What follows are the calculated density of states near the Fermi level, work function, mean nearest-neighbour distance and surface energy of 9 films with (100) faces. The method was PBE, and the program was the unnamed code.

```
crystal         crystal structure    film  DOS within 0.2 eV of the Fermi level (states/eV per atom)  work function (eV)  mean nearest-neighbour distance (Å)  surface energy (J/m²)
Ti2N(100)                  rutile   9.9 Å                                                      1.064               3.294                               2.0531                    2.8
ZrTiSi3Ge(100)                 C2   8.7 Å                                                      0.473               4.035                               2.5438                    1.5
TiAl2(100)                   Cmmm   7.9 Å                                                      0.777               4.212                               2.7538                    1.7
TiFeB2(100)                Pmn2_1   7.5 Å                                                      0.558               4.219                               1.9740                    3.0
ZrNiRuSi2(100)              I-4m2   7.7 Å                                                      0.763               4.489                               2.4131                    2.3
WAs2(100)                    C2/m   4.0 Å                                                      0.601               4.502                               2.5493                    1.1
Ag3Pd(100)                 I4/mmm  10.3 Å                                                      0.289               4.502                               2.8409                    1.0
Au9HgSn2(100)                  C2  13.1 Å                                                      0.303               4.570                               2.8266                    0.4
PdSe2(100)                   Pbca   9.5 Å                                                      0.422               4.863                               2.4757                    0.2
```

The work function spans a range from 3.294 eV for Ti2N(100) to 4.863 eV for PdSe2(100). Crystals with a larger work function tend to have a lower surface energy. TiFeB2(100) and ZrTiSi3Ge(100) go against this tendency. TiFeB2(100) has the larger work function, 4.219 eV against 4.035 eV. Yet its surface energy is higher, 3.0 J/m² against 1.5 J/m². Crystals that contain titanium number 4 here. They have a mean work function of 3.940 eV, while the others have one of 4.585 eV.